Below are the entropy at 298 K, bulk modulus and Young's modulus of 13 crystals of space group P-43m, obtained from PET-OMAD-S calculations in UPET 0.3.1.

| crystal | entropy at 298 K (J/(K·mol of atoms)) | bulk modulus (GPa) | Young's modulus (GPa) |
|---|---|---|---|
| KNa7Se4 | 39.03 | 23 | 29 |
| GaIn3Sb4 | 43.10 | 42 | 55 |
| Zn3CdTe4 | 42.34 | 47 | 57 |
| Ge5Sn3 | 38.60 | 52 | 65 |
| Zn3CdSe4 | 37.86 | 59 | 65 |
| Li4Al4Si3Ge | 21.78 | 64 | 117 |
| Mg4Ag3PdSb4 | 38.84 | 66 | 56 |
| Zn3CdS4 | 31.08 | 71 | 76 |
| Al3BAs4 | 25.72 | 78 | 108 |
| In4SbN3 | 29.89 | 93 | 84 |
| B4As3N | 14.09 | 173 | 322 |
| Ga3BN4 | 13.48 | 220 | 317 |
| GeC7 | 5.66 | 323 | 688 |

At the top of the entropy at 298 K scale stands GaIn3Sb4 with 43.10 J/(K·mol of atoms), at the bottom GeC7 with 5.66 J/(K·mol of atoms). The entropy at 298 K broadly decreases as the Young's modulus increases across the table. Compared with KNa7Se4, GaIn3Sb4 has a higher Young's modulus (55 GPa against 29 GPa) but a higher entropy at 298 K (43.10 J/(K·mol of atoms) against 39.03 J/(K·mol of atoms)), contrary to the trend. Along the series Zn3CdS4 31.08 J/(K·mol of atoms), Zn3CdSe4 37.86 J/(K·mol of atoms), Zn3CdTe4 42.34 J/(K·mol of atoms), only one element changes, moving down a group, and the entropy at 298 K rises at each step.